**Computed surface energy, band gap, ionisation energy and electron affinity for a set of films that contain boron**

We calculated the surface energy, band gap, ionisation energy and electron affinity of 6 films that contain boron with PBE, using VASP 6.6.1, and the results are collected in the following table.

| crystal | crystal structure | film | surface energy (J/m²) | band gap (eV) | ionisation energy (eV) | electron affinity (eV) |
|---|---|---|---|---|---|---|
| BN(10-10) | wurtzite | 8.9 Å | 1.94 | 3.75 | 6.3 | 2.6 |
| Al3BP4(010) | Cm | 9.3 Å | 0.61 | 1.48 | 5.5 | 4.0 |
| BP(10-10) | wurtzite | 8.3 Å | 1.45 | 0.71 | 5.1 | 4.4 |
| LiBC(11-20) | P6_3/mmc | 6.9 Å | 2.76 | 1.08 | 4.5 | 3.4 |
| AlB3N4(11-20) | P3m1 | 6.8 Å | 0.85 | 2.23 | 5.4 | 3.1 |
| InB2Sb3(100) | Imm2 | 3.9 Å | 0.44 | 0.95 | 4.8 | 3.8 |

In general, a larger band gap is accompanied by a smaller electron affinity. One departure from the trend involves Al3BP4(010) and LiBC(11-20): Al3BP4(010) has the larger band gap of the two (1.48 eV versus 1.08 eV) but the larger electron affinity (4.0 eV versus 3.4 eV). The band gap is largest for BN(10-10) (3.75 eV) and smallest for BP(10-10) (0.71 eV).